The table lists the surface energy, ionisation energy and minimum direct gap of 14 films that contain aluminium, calculated with PBEsol in VASP 6.6.1.

```
crystal	crystal structure	film	surface energy (J/m²)	ionisation energy (eV)	minimum direct gap (eV)
AlInTeC(11-20)	R3m	7.2 Å	0.42	4.6	0.56
AlGa2In2As5(010)	Cm	6.2 Å	0.68	5.1	0.61
VAlC2(11-20)	R3m	9.8 Å	2.16	4.6	0.85
AlIn2SbAs2(010)	Imm2	4.3 Å	0.49	4.8	0.97
GaAlAs2(11-20)	R3m	10.1 Å	0.76	5.2	1.06
Al2GaP2N(11-20)	P3m1	7.3 Å	0.62	5.6	1.37
AlIn4Sb2P3(010)	Cm	4.3 Å	0.48	5.3	1.47
Al2B3P5(010)	Cm	3.4 Å	0.86	5.7	1.59
Al2AsP(11-20)	P3m1	9.8 Å	0.80	5.6	1.71
Al3In2As5(100)	Imm2	4.1 Å	0.58	5.4	1.75
ZnAlAsSe(11-20)	R3m	8.0 Å	0.60	5.6	1.93
Al4SbP3(11-20)	R3m	4.0 Å	0.64	5.7	1.93
Li3Al2GaO6(010)	C2/m	8.5 Å	2.08	6.1	3.40
Al2O3(0001)	R-3c	10.8 Å	1.81	6.6	4.85
```

Al2O3(0001) shows the largest minimum direct gap in the table (4.85 eV), while AlInTeC(11-20) shows the smallest minimum direct gap (0.56 eV). On the whole, the minimum direct gap increases with the ionisation energy, though the trend admits exceptions.

Al2B3P5(010) has a higher ionisation energy than ZnAlAsSe(11-20) (5.7 eV against 5.6 eV), yet its minimum direct gap is smaller, at 1.59 eV against 1.93 eV. The mean minimum direct gap is 1.07 eV for the 5 crystals that contain indium and 2.08 eV for all other crystals in the table.